For 16 crystals that contain magnesium, the minimum direct gaps were computed with PBEsol+D3. The program used was SIESTA. The table summarises the results. The geometry of each crystal was fixed in advance by a relaxation with PBE. The mean atomic mass is included for comparison. It is fixed by the formula and is not a computed result.

| crystal | structure | mean atomic mass (u) | minimum direct gap (eV) |
|---|---|---|---|
| MgGa2O4 | spinel | 32.5 | 2.979 |
| MgZn4SeS4 | R3m | 49.3 | 1.783 |
| MgZn3Se2S2 | P3m1 | 55.3 | 1.547 |
| MgCd2SeS2 | P3m1 | 65.4 | 1.410 |
| Mg5Te2S3 | R3m | 47.3 | 1.308 |
| MgSiN2 | Pna2_1 | 20.1 | 4.413 |
| MgGa2O4 | R3m | 32.5 | 2.231 |
| Mg2SnO4 | Pbam | 33.0 | 2.542 |
| MgZnO2 | P3m1 | 30.4 | 1.752 |
| Mg6SeS5 | P3m1 | 32.1 | 2.654 |
| MgCd4Se5 | R3m | 86.9 | 0.733 |
| Mg2ZnCdO4 | P3m1 | 36.3 | 0.721 |
| MgZnGeO4 | I2_12_12_1 | 32.3 | 2.399 |
| MgSiO3 | R32 | 20.1 | 4.968 |
| MgCO3 | Pnma | 16.9 | 4.422 |
| Mg4Zn3O7 | R3m | 29.0 | 2.260 |

The table suggests an inverse connection between mean atomic mass and minimum direct gap. Crystals with a higher mean atomic mass usually show a smaller minimum direct gap. Not every crystal fits this picture. For Mg2SnO4 the mean atomic mass is 33.0 u, which is higher than the 30.4 u of MgZnO2, but for MgZnO2 the minimum direct gap is 1.752 eV, and that of Mg2SnO4, 2.542 eV, is larger. A further exception concerns MgGa2O4 (spinel) and Mg4Zn3O7: MgGa2O4 (spinel) has the higher mean atomic mass (32.5 u against 29.0 u), yet its minimum direct gap is larger than that of Mg4Zn3O7 (2.979 eV against 2.260 eV).

These results do not settle whether each crystal can be made in practice. Some of the crystals considered here exist only on paper.